For 8 crystals of space group C2/m, volume per atom and density of states near the Fermi level were computed using PBEsol in the unnamed plane-wave code, and the results are collected below. Mean atomic masses come from the formulas, not from the calculations.

| crystal | mean atomic mass (u) | volume per atom (Å³) | DOS within 0.2 eV of the Fermi level (states/eV per atom) |
|---|---|---|---|
| TiMoSi4 | 42.7 | 13.57 | 0.327 |
| CaZrCo4Si4 | 47.9 | 13.73 | 0.539 |
| Sc6As2S | 50.2 | 19.66 | 1.014 |
| Ta2Nb3As5 | 101.5 | 18.33 | 0.603 |
| TaNb4Ru5 | 105.8 | 15.47 | 0.705 |
| NiCuAu2Sn4 | 123.9 | 19.73 | 0.345 |
| CuIr | 127.9 | 13.50 | 1.276 |
| AgAu3 | 174.7 | 16.90 | 0.255 |

At 19.73 Å³, the volume per atom of NiCuAu2Sn4 is the largest in the set, while CuIr sits at the bottom with 13.50 Å³. Here the mean atomic mass gives no useful hint about the volume per atom.